# Crystals of space group P6_3/mmc: computed density and mean nearest-neighbour distance

For 14 crystals of space group P6_3/mmc, the density and mean nearest-neighbour distance given here come from PET-OMat-S+D3(BJ) calculations run in UPET. The mean atomic mass needs no calculation of the crystal and is derived from the formula alone.

| crystal | density (g/cm³) | mean atomic mass (u) | mean nearest-neighbour distance (Å) |
|---|---|---|---|
| SiC | 2.2 | 20.0 | 1.78 |
| AlN | 3.5 | 20.5 | 1.90 |
| NaCl | 1.8 | 29.2 | 2.70 |
| GeC | 3.8 | 42.3 | 1.86 |
| RbNiCl3 | 3.5 | 50.1 | 2.60 |
| MoS2 | 5.1 | 53.4 | 2.40 |
| InS | 4.6 | 73.4 | 2.53 |
| MoSe2 | 7.1 | 84.6 | 2.53 |
| AgBiO2 | 7.9 | 87.2 | 2.14 |
| InSe | 5.4 | 96.9 | 2.66 |
| CsHgBr3 | 5.4 | 114.6 | 3.05 |
| KHgSb | 5.9 | 120.5 | 3.11 |
| InTe | 5.7 | 121.2 | 2.82 |
| CsHgSb | 6.3 | 151.8 | 3.23 |

Where the mean atomic mass is higher, the density is mostly higher too. InTe and AgBiO2 go against this tendency: InTe has the higher mean atomic mass (121.2 u against 87.2 u), yet its density is lower (5.7 g/cm³ against 7.9 g/cm³).

Despite heavier atoms, InTe has the lower density. The reason is the volume per atom: 35.430 Å³ for InTe against 18.413 Å³ for AgBiO2. Density is the mean atomic mass divided by that volume. The densities span 1.8 g/cm³ (NaCl) to 7.9 g/cm³ (AgBiO2).